The numbers below are calculated, not measured. They give volume per atom and band gap for 10 crystals of three elements, from r2SCAN runs in VASP 6.6.1. The mean atomic mass column comes straight from the formula, not from the calculations.

```
crystal   structure  volume per atom (Å³)  mean atomic mass (u)  band gap (eV)
GaH3O3          R-3                   7.3                 17.25           4.92
LaH3O3         P6_3                  10.1                 27.13           4.37
ScAgTe2        R-3m                  26.9                102.01           0.61
Sc3ReBi       Pm-3m                  28.6                106.01           0.00
AlIn3As4       Amm2                  27.0                 83.89           0.57
NaScSe2      P4/mmm                  21.8                 56.47           0.18
Ga2AsP          R3m                  21.5                 61.34           1.44
AlBAs2          R3m                  18.3                 46.91           0.87
K3OF          Pm-3m                  25.9                 30.46           1.24
Y2AlN3       I4/mmm                  13.0                 41.14           0.92
```

If you sort by mean atomic mass, the band gap mostly drops as you go. A higher mean atomic mass tends to mean a smaller band gap. Compare ScAgTe2 with NaScSe2. ScAgTe2 has a higher mean atomic mass (102.01 u against 56.47 u). Its band gap, though, is larger: 0.61 eV against 0.18 eV.

Ga2AsP and AlBAs2 are another exception. Ga2AsP has the higher mean atomic mass, 61.34 u against 46.91 u. Still, its band gap is larger, 1.44 eV against 0.87 eV. The 3 crystals that contain oxygen have a mean band gap of 3.51 eV. The others average 0.66 eV. The band gap ranges from 0.00 eV for Sc3ReBi to 4.92 eV for GaH3O3.